Point defects in crystals that contain zirconium: maximum atomic spin moment and maximum gap near the Fermi level

The table lists the maximum atomic spin moment and maximum gap near the Fermi level of 11 point defects in crystals that contain zirconium, all calculated with PBEsol in Quantum ESPRESSO.

```json
[
  {"crystal": "ZrSiO4", "crystal structure": "F-43m", "defect": "Al-doped, cell of 24 atoms", "max. spin moment of an atom (μB)": 0.1, "max. gap near the Fermi level (eV)": 4.92},
  {"crystal": "BaZrB2O6", "crystal structure": "R-3", "defect": "In-doped, cell of 40 atoms", "max. spin moment of an atom (μB)": 0.0, "max. gap near the Fermi level (eV)": 4.25},
  {"crystal": "ZrHfGeSnO8", "crystal structure": "I-4", "defect": "Al-doped, cell of 48 atoms", "max. spin moment of an atom (μB)": 0.1, "max. gap near the Fermi level (eV)": 3.51},
  {"crystal": "ZrO2", "crystal structure": "P4_2/nmc", "defect": "Nb-doped, cell of 24 atoms", "max. spin moment of an atom (μB)": 0.4, "max. gap near the Fermi level (eV)": 3.44},
  {"crystal": "Li8ZrO6", "crystal structure": "R-3", "defect": "8.33% N", "max. spin moment of an atom (μB)": 0.6, "max. gap near the Fermi level (eV)": 3.40},
  {"crystal": "Li2ZrTeO6", "crystal structure": "R3", "defect": "Zr-on-Te antisite, cell of 40 atoms", "max. spin moment of an atom (μB)": 0.3, "max. gap near the Fermi level (eV)": 2.78},
  {"crystal": "ZrTiSi2O8", "crystal structure": "Pm", "defect": "12.5% N", "max. spin moment of an atom (μB)": 0.5, "max. gap near the Fermi level (eV)": 2.45},
  {"crystal": "Mg4ZrTiO8", "crystal structure": "C2/m", "defect": "Mg vacancy (4-fold site), cell of 27 atoms", "max. spin moment of an atom (μB)": 0.7, "max. gap near the Fermi level (eV)": 2.42},
  {"crystal": "ZrHf2TiO8", "crystal structure": "Pm", "defect": "12.5% N", "max. spin moment of an atom (μB)": 0.4, "max. gap near the Fermi level (eV)": 1.75},
  {"crystal": "Zr3HfO8", "crystal structure": "P-4m2", "defect": "12.5% N", "max. spin moment of an atom (μB)": 0.6, "max. gap near the Fermi level (eV)": 1.31},
  {"crystal": "BaNaZrNbO6", "crystal structure": "F-43m", "defect": "O interstitial, cell of 31 atoms", "max. spin moment of an atom (μB)": 1.2, "max. gap near the Fermi level (eV)": 0.72}
]
```

No crystal in the table had a maximum gap near the Fermi level above that of Al-doped ZrSiO4, which was 4.92 eV, or below that of the O interstitial in BaNaZrNbO6, which was 0.72 eV. In most cases, a larger maximum atomic spin moment went with a smaller maximum gap near the Fermi level. One counterexample was Li8ZrO6 with 8.33% N, whose maximum atomic spin moment of 0.6 μB was larger than that of ZrHf2TiO8 with 12.5% N, at 0.4 μB. Its maximum gap near the Fermi level, 3.40 eV, was nevertheless larger than the 1.75 eV found for ZrHf2TiO8 with 12.5% N.